In the table that follows, 14 crystals of three elements are listed together with their minimum direct gaps. These values were not measured but calculated, with PBEsol in SIESTA 5.4.2. The crystal structures had been relaxed beforehand with PBE. The column with the mean atomic mass did not come from the calculations but from the formulas.

| crystal | structure | minimum direct gap (eV) | mean atomic mass (u) |
|---|---|---|---|
| MgSiN2 | Pna2_1 | 4.4 | 20.10 |
| ZrSi2O6 | C222 | 5.2 | 27.04 |
| SiGeO4 | P-42_1m | 2.4 | 27.45 |
| AlGaO3 | R-3 | 3.8 | 28.94 |
| HfSi3O8 | Cmmm | 3.1 | 32.56 |
| Mg2CdO3 | Immm | 2.2 | 34.84 |
| Y3AlO6 | Cm | 3.2 | 38.97 |
| Al2AsP | P3m1 | 1.7 | 39.96 |
| LaAlO3 | cubic perovskite | 3.5 | 42.78 |
| YGa2N3 | Immm | 0.7 | 45.06 |
| AlBAs2 | R3m | 0.6 | 46.91 |
| Sr4HfO6 | R-3c | 3.7 | 56.81 |
| AlGa2As3 | P3m1 | 0.5 | 65.20 |
| CdSnS3 | R-3 | 0.4 | 65.46 |

The values of the minimum direct gap spanned the range between CdSnS3, with 0.4 eV, and ZrSi2O6, with 5.2 eV. The minimum direct gap and the mean atomic mass largely ran against each other: a larger minimum direct gap usually came with a lower mean atomic mass. An exception was found in Sr4HfO6 and Mg2CdO3. Although the minimum direct gap was larger for Sr4HfO6 (3.7 eV) than for Mg2CdO3 (2.2 eV), the mean atomic mass of Sr4HfO6 was higher: 56.81 u against 34.84 u.